Density of states near the Fermi level, volume per atom and formation energy of crystals that contain titanium

Below are the density of states near the Fermi level, volume per atom and formation energy of 15 crystals that contain titanium. Each value comes from a PBE+D3(BJ) calculation carried out in VASP.

```
crystal            DOS within 0.2 eV of the Fermi level (states/eV per atom)  volume per atom (Å³)  formation energy (eV/atom)
TiSn2Te6 (P-3m1)                                                         0.6                  28.8                     -0.2755
TiSnP2I2 (Pm)                                                            0.4                  25.6                     -0.3866
TiSn2Se6 (R-3)                                                           0.4                  24.0                     -0.5430
TiNbSnSe6 (Cm)                                                           0.3                  22.5                     -0.7329
ZrTiTe4 (P2/m)                                                           0.4                  26.8                     -0.7793
ZrTiTe4 (P-3m1)                                                          0.4                  26.7                     -0.7857
ZrHfTiTe6 (P3m1)                                                         0.4                  27.3                     -0.7931
TiMoSe4 (P-6m2)                                                          0.2                  20.3                     -0.8213
TiTaTe2S2 (C2/m)                                                         0.6                  22.4                     -0.8858
TiMoSe2S2 (Pm)                                                           0.6                  18.6                     -0.9149
TiMoS4 (Cm)                                                              0.6                  17.3                     -1.0731
ZrTiTeSe3 (Pm)                                                           0.3                  23.5                     -1.0984
ZrTi2Se3S3 (P3m1)                                                        0.2                  20.4                     -1.3161
LiTi3S6 (P-3m1)                                                          0.4                  16.8                     -1.4959
TiVCl6 (P-31m)                                                           0.7                  23.5                     -1.5214
```

On the whole, the volume per atom is larger where the formation energy is higher, although the rule is not strict. Not every pair fits, however. Compared with TiVCl6, TiMoSe2S2 has the higher formation energy, -0.9149 eV/atom against -1.5214 eV/atom, and still its volume per atom of 18.6 Å³ is smaller than the 23.5 Å³ of TiVCl6.

Calculations of this kind do not tell us whether all of these crystals can actually be made, and some of them exist only on paper.